# Comparing crystals that contain molybdenum by maximum zone-centre phonon frequency without LO shift, longitudinal speed of sound, transverse speed of sound and Poisson's ratio

For 9 crystals that contain molybdenum, the table gives the maximum zone-centre phonon frequency without LO shift, longitudinal speed of sound, transverse speed of sound and Poisson's ratio as calculated with MACE-MPA-0. The calculations were run in MACE.

| crystal | structure | max. phonon at Γ, no LO shift (cm⁻¹) | longitudinal speed of sound (km/s) | transverse speed of sound (km/s) | Poisson's ratio |
|---|---|---|---|---|---|
| WMo7N8 | P3m1 | 660.23 | 7.905 | 4.4 | 0.274 |
| CrMo7N8 | Pmm2 | 659.22 | 8.704 | 4.8 | 0.284 |
| VCrMo2N4 | P-3m1 | 577.81 | 8.913 | 4.7 | 0.302 |
| FeMoB | P-62m | 503.52 | 6.960 | 3.7 | 0.297 |
| TaCo4Mo | P-6m2 | 316.91 | 5.402 | 2.7 | 0.328 |
| Fe3Mo3Sn2 | R-3m | 239.98 | 4.769 | 1.7 | 0.427 |
| NbMo | Cmme | 237.86 | 6.085 | 2.7 | 0.375 |
| TaWMo2 | Cmm2 | 225.07 | 5.822 | 2.9 | 0.337 |
| TiTaMo2 | Heusler | 219.98 | 4.748 | 2.0 | 0.387 |

As a general tendency, the longitudinal speed of sound and the transverse speed of sound rise together: crystals whose longitudinal speed of sound is higher usually have a higher transverse speed of sound. CrMo7N8 and VCrMo2N4 are one counterexample. The longitudinal speed of sound of VCrMo2N4 (8.913 km/s) is higher than that of CrMo7N8 (8.704 km/s), but the transverse speed of sound of VCrMo2N4 (4.7 km/s) is lower than that of CrMo7N8 (4.8 km/s).